VASP calculations with PBE gave the defect formation energy and density of states near the Fermi level of the 13 point defects in crystals that contain scandium in the table.

```json
[
  {"crystal": "ScZr", "crystal structure": "P3m1", "defect": "Zr-on-Sc antisite (site 3 of 5), cell of 40 atoms", "defect formation energy (eV)": -0.09, "DOS within 0.4 eV of the Fermi level (states/eV per atom)": 1.369},
  {"crystal": "Sc2In", "crystal structure": "P6_3/mmc", "defect": "Sc vacancy (14-fold site), cell of 35 atoms", "defect formation energy (eV)": 1.28, "DOS within 0.4 eV of the Fermi level (states/eV per atom)": 1.096},
  {"crystal": "ScRu2", "crystal structure": "P6_3/mmc", "defect": "Ru vacancy (site 1 of 2), cell of 35 atoms", "defect formation energy (eV)": 1.58, "DOS within 0.4 eV of the Fermi level (states/eV per atom)": 1.042},
  {"crystal": "ScCu", "crystal structure": "CsCl type", "defect": "Sc vacancy, cell of 31 atoms", "defect formation energy (eV)": 1.77, "DOS within 0.4 eV of the Fermi level (states/eV per atom)": 0.834},
  {"crystal": "Y3ScCu4", "crystal structure": "Im-3m", "defect": "Sc vacancy, cell of 31 atoms", "defect formation energy (eV)": 1.78, "DOS within 0.4 eV of the Fermi level (states/eV per atom)": 0.775},
  {"crystal": "ScNi2Si2", "crystal structure": "I4/mmm", "defect": "Sc vacancy, cell of 24 atoms", "defect formation energy (eV)": 4.03, "DOS within 0.4 eV of the Fermi level (states/eV per atom)": 0.669},
  {"crystal": "Sc3Al2InSb6", "crystal structure": "P4mm", "defect": "Al-on-In antisite, cell of 48 atoms", "defect formation energy (eV)": -0.15, "DOS within 0.4 eV of the Fermi level (states/eV per atom)": 0.434},
  {"crystal": "ScNbC2", "crystal structure": "R-3m", "defect": "Nb vacancy, −0.5% biaxial strain in the (0001) plane, cell of 27 atoms", "defect formation energy (eV)": 9.05, "DOS within 0.4 eV of the Fermi level (states/eV per atom)": 0.359},
  {"crystal": "Sc3AlC", "crystal structure": "Pm-3m", "defect": "C-on-Al antisite, cell of 40 atoms", "defect formation energy (eV)": 3.30, "DOS within 0.4 eV of the Fermi level (states/eV per atom)": 0.345},
  {"crystal": "ScTiN2", "crystal structure": "Pmmn", "defect": "N vacancy (next to 2 Sc and 4 Ti), cell of 31 atoms", "defect formation energy (eV)": 3.13, "DOS within 0.4 eV of the Fermi level (states/eV per atom)": 0.326},
  {"crystal": "ScBAs2", "crystal structure": "Cm", "defect": "O interstitial, cell of 37 atoms", "defect formation energy (eV)": -2.73, "DOS within 0.4 eV of the Fermi level (states/eV per atom)": 0.250},
  {"crystal": "ScAuGe", "crystal structure": "P6_3mc", "defect": "Au vacancy, cell of 35 atoms", "defect formation energy (eV)": 1.14, "DOS within 0.4 eV of the Fermi level (states/eV per atom)": 0.238},
  {"crystal": "ScTaC2", "crystal structure": "R-3m", "defect": "B interstitial, cell of 29 atoms", "defect formation energy (eV)": 2.17, "DOS within 0.4 eV of the Fermi level (states/eV per atom)": 0.197}
]
```

The defect formation energy ranges from −2.73 eV for the O interstitial in ScBAs2 to 9.05 eV for the Nb vacancy in ScNbC2. No pattern connecting density of states near the Fermi level and defect formation energy emerges from this table. Averaged over the 3 crystals that contain carbon, the defect formation energy is 4.84 eV, against 1.17 eV for the rest. The defects are neutral, and their energies are for atoms exchanged with the pure elements.